# Computed surface energy and work function for films with (11-20) faces

Below are calculated values for 16 films with (11-20) faces. The table gives the surface energy and work function, computed with PBEsol in VASP.

```json
[
  {"crystal": "MoC(11-20)", "crystal structure": "WC type", "film": "4.3 Å", "surface energy (J/m²)": 3.767, "work function (eV)": 4.29},
  {"crystal": "WMo6(11-20)", "crystal structure": "R-3", "film": "5.9 Å", "surface energy (J/m²)": 3.409, "work function (eV)": 4.35},
  {"crystal": "Co6Cu(11-20)", "crystal structure": "R-3m", "film": "3.7 Å", "surface energy (J/m²)": 2.742, "work function (eV)": 4.46},
  {"crystal": "FeNi(11-20)", "crystal structure": "WC type", "film": "7.4 Å", "surface energy (J/m²)": 2.617, "work function (eV)": 4.34},
  {"crystal": "NbMoN2(11-20)", "crystal structure": "P-6m2", "film": "7.2 Å", "surface energy (J/m²)": 2.499, "work function (eV)": 4.29},
  {"crystal": "Hf4Al2CN(11-20)", "crystal structure": "P-3m1", "film": "8.0 Å", "surface energy (J/m²)": 2.412, "work function (eV)": 3.27},
  {"crystal": "TaSi3C4(11-20)", "crystal structure": "P3m1", "film": "7.8 Å", "surface energy (J/m²)": 2.389, "work function (eV)": 4.30},
  {"crystal": "ScGaInN3(11-20)", "crystal structure": "P3m1", "film": "7.9 Å", "surface energy (J/m²)": 2.070, "work function (eV)": 4.35},
  {"crystal": "AuPd(11-20)", "crystal structure": "R-3m", "film": "5.6 Å", "surface energy (J/m²)": 1.651, "work function (eV)": 5.24},
  {"crystal": "ZrAs(11-20)", "crystal structure": "P6_3/mmc", "film": "9.5 Å", "surface energy (J/m²)": 1.642, "work function (eV)": 3.97},
  {"crystal": "Al6Ni(11-20)", "crystal structure": "R-3m", "film": "7.0 Å", "surface energy (J/m²)": 1.281, "work function (eV)": 4.19},
  {"crystal": "Ti2S2O(11-20)", "crystal structure": "P-6m2", "film": "6.7 Å", "surface energy (J/m²)": 1.089, "work function (eV)": 4.30},
  {"crystal": "Ge3C(11-20)", "crystal structure": "P3m1", "film": "5.4 Å", "surface energy (J/m²)": 0.693, "work function (eV)": 4.83},
  {"crystal": "ZnSiSb2(11-20)", "crystal structure": "R3m", "film": "10.7 Å", "surface energy (J/m²)": 0.520, "work function (eV)": 4.58},
  {"crystal": "SnPb4Te3S2(11-20)", "crystal structure": "R-3m", "film": "6.6 Å", "surface energy (J/m²)": 0.491, "work function (eV)": 4.23},
  {"crystal": "Ga2TeSe(11-20)", "crystal structure": "R-3m", "film": "7.9 Å", "surface energy (J/m²)": 0.375, "work function (eV)": 4.61}
]
```

Here the work function and the surface energy seem unrelated. Neither tracks the other in a clear way. The mean work function is 3.97 eV for the 3 crystals that contain nitrogen, and 4.44 eV for the others.